Crystals of space group Pm, effective hole mass and band gap

Calculated with PBEsol in ABINIT, the effective hole mass and band gap of 9 crystals of space group Pm are listed here.

| crystal | hole mass (mₑ) | band gap (eV) |
|---|---|---|
| Al3GaSb2As2 | 0.15 | 0.4 |
| Al3GaSbAs2P | 0.17 | 0.6 |
| GaInB2N4 | 0.46 | 0.7 |
| AlGaIn6P8 | 0.16 | 0.7 |
| Sc3GaN4 | 0.39 | 1.1 |
| Al3Ga2InP6 | 0.31 | 1.4 |
| AlGa5P6 | 0.23 | 1.5 |
| ZrSiGeSnO8 | 1.69 | 1.8 |
| Ba2SeSO6 | 2.66 | 3.7 |

Where the effective hole mass is larger, the band gap is mostly larger too. An exception is GaInB2N4. Its effective hole mass, 0.46 mₑ, is larger than that of AlGa5P6, 0.23 mₑ, but its band gap, 0.7 eV, is smaller than the 1.5 eV of AlGa5P6. At the ends of the band gap range stand Al3GaSb2As2, with 0.4 eV, and Ba2SeSO6, with 3.7 eV. For the 5 crystals that contain aluminium, the band gap averages 0.9 eV. The remaining crystals average 1.8 eV.